For 10 crystals that contain sulfur, we calculated the minimum direct gaps with optB88-vdW, using Quantum ESPRESSO. The results are collected in the table below. The geometries used here come from an earlier relaxation with PBE+D3(BJ). The mean atomic mass is not a result of the calculations. It follows directly from the formula.

```
crystal           mean atomic mass (u)  minimum direct gap (eV)
Sb2S3 (R-3m)                        68                      0.2
CuPS2 (Pnma)                        40                      0.4
GeSn3Se3S5 (Pm)                     69                      0.5
Bi2S3 (R-3m)                       103                      0.5
SnSeS (P1)                          77                      0.9
In2S3 (R-3m)                        65                      0.9
HfPtS4 (P2/m)                       84                      0.9
Al4TeSeS2 (P3m1)                    47                      1.3
MoS2 (P6_3/mmc)                     53                      1.7
HfS2 (CdI2 type)                    81                      1.8
```

In this table, the mean atomic mass and the minimum direct gap show no clear relation.